For 8 crystals of space group P2/m that contain silicon, the formation energy and band gap given here were computed at the PBEsol level using Quantum ESPRESSO. The mean atomic mass given in the table is derived from the composition alone.

| crystal | mean atomic mass (u) | formation energy (eV/atom) | band gap (eV) |
|---|---|---|---|
| Hf3SiO8 | 57.63 | -3.3014 | 3.0 |
| Zr2HfSiO8 | 43.08 | -3.2082 | 2.5 |
| Zr3SiO8 | 35.81 | -3.1913 | 2.6 |
| Ti3SiO8 | 24.97 | -3.0183 | 1.5 |
| Co2PtRuSi8 | 53.22 | -0.4905 | 0.0 |
| Co2PdRuSi8 | 45.84 | -0.4429 | 0.0 |
| Cu2Au3Pd2Si3 | 101.51 | -0.1624 | 0.0 |
| Au3Pd2Si3Sb2 | 113.15 | -0.0633 | 0.0 |

The formation energies range from -3.3014 eV/atom for Hf3SiO8 to -0.0633 eV/atom for Au3Pd2Si3Sb2. Taken as a whole, the entries with a larger band gap show a lower formation energy in most cases. A case that does not fit is the comparison of Zr3SiO8 (band gap 2.6 eV, formation energy -3.1913 eV/atom) with Zr2HfSiO8 (band gap 2.5 eV, formation energy -3.2082 eV/atom), where the larger band gap is accompanied by a higher formation energy. In the sequence Ti3SiO8 -3.0183 eV/atom, Zr3SiO8 -3.1913 eV/atom, Hf3SiO8 -3.3014 eV/atom, where a single element descends its group, each step reduces the formation energy. Splitting the table by whether the crystals contain oxygen gives mean formation energies of -3.1798 eV/atom for those 4 and -0.2898 eV/atom for the rest.